## Crystals of space group Cmmm: density of states near the Fermi level and volume per atom

Below you will find 7 crystals of space group Cmmm, together with their density of states near the Fermi level and volume per atom. These numbers were calculated using VASP and mBEEF. Unlike the other columns, the mean atomic mass is simply worked out from the formula of each crystal.

| crystal | DOS within 0.2 eV of the Fermi level (states/eV per atom) | volume per atom (Å³) | mean atomic mass (u) |
|---|---|---|---|
| VIrO4 | 0.5 | 10.30 | 51.2 |
| IrRuO4 | 0.4 | 10.46 | 59.5 |
| IrWO4 | 0.2 | 10.96 | 73.3 |
| NbRe | 0.5 | 15.62 | 139.6 |
| NbW | 0.6 | 16.27 | 138.4 |
| NbMo | 0.6 | 16.30 | 94.4 |
| TaNb | 1.4 | 17.41 | 136.9 |

The volume per atom and the density of states near the Fermi level tend to rise together in this table, although not without exception. Compared with VIrO4, IrWO4 has the larger volume per atom (10.96 Å³ against 10.30 Å³), yet its density of states near the Fermi level of 0.2 states/eV per atom is lower than the 0.5 states/eV per atom of VIrO4. The 4 crystals that contain niobium have a mean volume per atom of 16.40 Å³, while the rest have a mean of 10.57 Å³. The largest volume per atom in this table is that of TaNb, 17.41 Å³, while the smallest is that of VIrO4, 10.30 Å³.